# Computed mean nearest-neighbour distance and density of states at the Fermi level for crystals of space group C2/m that contain nickel

For 6 crystals of space group C2/m that contain nickel, we calculated the mean nearest-neighbour distance and density of states at the Fermi level with PBE, using the unnamed plane-wave code, and the results are collected in the table below.

```
crystal   mean nearest-neighbour distance (Å)  DOS at the Fermi level (states/eV per atom)
Al4Ni3                                  2.416                                          0.5
Fe4Ni                                   2.468                                          0.8
Ni5Pt                                   2.532                                          1.7
Cd4Ni3                                  2.547                                          0.6
NiCu2Pt                                 2.562                                          0.6
Cr2NiTe4                                2.691                                          0.6
```

The mean nearest-neighbour distance ranges from 2.416 Å for Al4Ni3 up to 2.691 Å for Cr2NiTe4. Sorting the crystals by density of states at the Fermi level brings no visible order to their mean nearest-neighbour distance.